**On the mean nearest-neighbour distance and formation energy of crystals of three elements**

In this table you will find 13 crystals of three elements. I computed their mean nearest-neighbour distance and formation energy with LDA, running CP2K 2026.2.

```
crystal           mean nearest-neighbour distance (Å)  formation energy (eV/atom)
Ca6As3P (R-3m)                                   2.87                      -0.932
Sb4As3I3 (C2/m)                                  2.79                       0.004
Mg8Si3Pb (Pm-3m)                                 2.77                      -0.090
La2Y2Si3 (P-6m2)                                 2.73                      -0.337
Cd5TeS4 (R-3m)                                   2.72                      -0.509
Al2Te2Se (R-3m)                                  2.67                      -0.488
SiPbSb2 (R3m)                                    2.64                       0.259
Hg2TeS (Cm)                                      2.59                      -0.193
In6As5N (P31m)                                   2.42                      -0.156
Si4GeC3 (P-4m2)                                  1.94                       0.083
Si3SnC2 (P321)                                   1.90                       0.313
ScBN2 (Pmn2_1)                                   1.64                      -1.619
AlB3N4 (Pmm2)                                    1.49                      -1.150
```

Of the crystals in the table, Ca6As3P has the largest mean nearest-neighbour distance (2.87 Å) and AlB3N4 the smallest (1.49 Å). A plot of formation energy against mean nearest-neighbour distance for these crystals would show no clear trend.